### Results for tellurium vacancies: maximum shift of a host atom, density of states near the Fermi level and outward shift of the neighbours

Here the calculated maximum shift of a host atom, density of states near the Fermi level and outward shift of the neighbours are shown for 9 tellurium vacancies. The values come from PBEsol calculations carried out in the unnamed code.

| crystal | crystal structure | defect | max. shift of a host atom (Å) | DOS within 0.4 eV of the Fermi level (states/eV per atom) | mean outward shift of neighbours (Å) |
|---|---|---|---|---|---|
| CoTe2 | Pnnm | Te vacancy, cell of 23 atoms | 0.288 | 0.645 | 0.2 |
| NbTe2 | C2/m | Te vacancy (site 2 of 3), cell of 26 atoms | 0.211 | 0.471 | 0.1 |
| Sc6GaTe2 | P-62m | Te vacancy, cell of 26 atoms | 0.195 | 1.199 | 0.0 |
| Pt2TeSe2S | Cm | Te vacancy, cell of 35 atoms | 0.122 | 0.313 | 0.0 |
| PdTe | P4_2/m | Te vacancy, cell of 31 atoms | 0.657 | 0.381 | -0.1 |
| In4Te3 | R-3m | Te vacancy (site 2 of 2), cell of 27 atoms | 0.543 | 0.398 | -0.3 |
| NbWTe4 | – | Te vacancy (next to 1 Nb and 2 W), sheet, cell of 35 atoms | 0.463 | 0.613 | -0.3 |
| Ga2In2Te5S | Cm | Te vacancy (next to 2 In), cell of 29 atoms | 0.644 | 0.134 | -0.5 |
| MnTe | NiAs type | Te vacancy, cell of 35 atoms | 1.708 | 0.522 | -0.6 |

- Looking at the outward shift of the neighbours column, the Te vacancy in CoTe2 comes out on top with 0.2 Å and the Te vacancy in MnTe at the bottom with -0.6 Å.
- In this table, a larger maximum shift of a host atom mostly goes along with a smaller outward shift of the neighbours.
- The Te vacancy in Pt2TeSe2S and the Te vacancy in CoTe2 are one counterexample. The maximum shift of a host atom of the Te vacancy in CoTe2 (0.288 Å) is larger than that of the Te vacancy in Pt2TeSe2S (0.122 Å), but the outward shift of the neighbours of the Te vacancy in CoTe2 (0.2 Å) is larger than that of the Te vacancy in Pt2TeSe2S (0.0 Å).